Below are the mean nearest-neighbour distance, Debye temperature, longitudinal speed of sound and Young's modulus of 9 crystals of space group P2, all calculated in SevenNet at the SevenNet-0 level.

```json
[
  {"crystal": "NiCu2Ag", "mean nearest-neighbour distance (Å)": 2.61, "elastic Debye temperature (K)": 266, "longitudinal speed of sound (km/s)": 4.32, "Young's modulus (GPa)": 89},
  {"crystal": "AlGaCdS4", "mean nearest-neighbour distance (Å)": 2.33, "elastic Debye temperature (K)": 278, "longitudinal speed of sound (km/s)": 4.26, "Young's modulus (GPa)": 50},
  {"crystal": "Hf2TiSnO8", "mean nearest-neighbour distance (Å)": 2.00, "elastic Debye temperature (K)": 453, "longitudinal speed of sound (km/s)": 6.07, "Young's modulus (GPa)": 193},
  {"crystal": "SiSn2PbO8", "mean nearest-neighbour distance (Å)": 1.93, "elastic Debye temperature (K)": 432, "longitudinal speed of sound (km/s)": 6.02, "Young's modulus (GPa)": 165},
  {"crystal": "HfSiSn2O8", "mean nearest-neighbour distance (Å)": 1.92, "elastic Debye temperature (K)": 511, "longitudinal speed of sound (km/s)": 6.61, "Young's modulus (GPa)": 219},
  {"crystal": "ZrHfGe2O8", "mean nearest-neighbour distance (Å)": 1.92, "elastic Debye temperature (K)": 355, "longitudinal speed of sound (km/s)": 6.01, "Young's modulus (GPa)": 100},
  {"crystal": "AlCuW2O8", "mean nearest-neighbour distance (Å)": 1.91, "elastic Debye temperature (K)": 370, "longitudinal speed of sound (km/s)": 5.42, "Young's modulus (GPa)": 122},
  {"crystal": "HfSiGeSnO8", "mean nearest-neighbour distance (Å)": 1.90, "elastic Debye temperature (K)": 550, "longitudinal speed of sound (km/s)": 6.92, "Young's modulus (GPa)": 238},
  {"crystal": "SiGeSn2O8", "mean nearest-neighbour distance (Å)": 1.87, "elastic Debye temperature (K)": 603, "longitudinal speed of sound (km/s)": 7.35, "Young's modulus (GPa)": 252}
]
```

The Young's modulus ranges from 50 GPa for AlGaCdS4 to 252 GPa for SiGeSn2O8. Crystals with a higher Debye temperature mostly have a higher Young's modulus as well. The trend fails for AlGaCdS4 against NiCu2Ag. With the higher Debye temperature (278 K against 266 K), AlGaCdS4 has the lower Young's modulus (50 GPa against 89 GPa). Averaged over the 5 crystals that contain tin, the Young's modulus is 213 GPa, against 90 GPa for the remainder.